# A look at the basal-plane Drude plasma energy, formation energy and product of resistivity and mean free path of crystals of two elements

Using Quantum ESPRESSO 7.5 and PBEsol, I worked out the basal-plane Drude plasma energy, formation energy and product of resistivity and mean free path of 7 crystals of two elements. The results are gathered in the table. I include the mean atomic mass for reference. It depends only on the formula.

```
crystal	basal-plane Drude plasma energy (eV)	mean atomic mass (u)	formation energy (eV/atom)	resistivity × mean free path (×10⁻¹⁶ Ω m²)
Hf3C2 (R-3m)	3.7	111.9	-0.852	18.4
Ti3C2 (R-3m)	3.4	33.5	-0.808	16.9
LaGa2 (P6/mmm)	4.2	92.8	-0.722	16.9
ZrTi (P-3m1)	3.5	69.5	0.051	15.9
LiBi (P4/mmm)	9.6	108.0	-0.402	9.7
Al2Ni (P-3m1)	6.2	37.6	-0.300	9.7
TiAl2 (P-3m1)	5.8	33.9	-0.154	7.7
```

LiBi has the highest basal-plane Drude plasma energy here (9.6 eV), while Ti3C2 sits at the other end with 3.4 eV. The basal-plane Drude plasma energy and the product of resistivity and mean free path largely move against each other: the higher the one, the smaller the other, as a rule. The rule does not hold for Hf3C2 compared with Ti3C2. Its basal-plane Drude plasma energy is higher (3.7 eV versus 3.4 eV), but its product of resistivity and mean free path is larger (18.4 ×10⁻¹⁶ Ω m² versus 16.9 ×10⁻¹⁶ Ω m²).